Using Quantum ESPRESSO with PBEsol, we calculated the maximum atomic spin moment and degree of spin polarisation near the Fermi level of 14 crystals of four elements. Here are the numbers.

| crystal | max. spin moment of an atom (μB) | degree of spin polarisation (%) |
|---|---|---|
| FeAgAsCl (R3m) | 1.3 | 68.8 |
| Cd4Fe4CO (Pmmm) | 2.7 | 65.1 |
| Mn5Co3NiPt (P4mm) | 3.2 | 62.2 |
| FeCo2NiB2 (Cm) | 1.9 | 48.1 |
| MnCoNiPd (Pmm2) | 3.2 | 43.9 |
| LaCoAuGe2 (I-4m2) | 1.3 | 43.0 |
| SrCoPO2 (P4/mmm) | 1.0 | 37.4 |
| CoIr3Si2Ge2 (P4mm) | 0.7 | 27.5 |
| Mn4AlGaB4 (Cmmm) | 0.4 | 26.7 |
| Mn3Cu3Sb2As (P3m1) | 3.8 | 24.5 |
| Mn3In2Co3N2 (Pmmm) | 1.4 | 21.3 |
| NbCo4Ir2W (Amm2) | 0.3 | 5.9 |
| Mn2ZnCoGe2 (P-6m2) | 2.6 | 3.3 |
| MnCo2Ni4Ru (Pmm2) | 2.8 | 1.1 |

We see no clear link between the maximum atomic spin moment and the degree of spin polarisation near the Fermi level for these crystals. The 3 crystals that contain iron have a mean degree of spin polarisation near the Fermi level of 60.7 %, compared with 27.0 % for the others. The highest degree of spin polarisation near the Fermi level in the table belongs to FeAgAsCl (68.8 %), and the lowest to MnCo2Ni4Ru (1.1 %).

Whether all of these crystals can be made is not something these calculations show, and a few exist only on paper.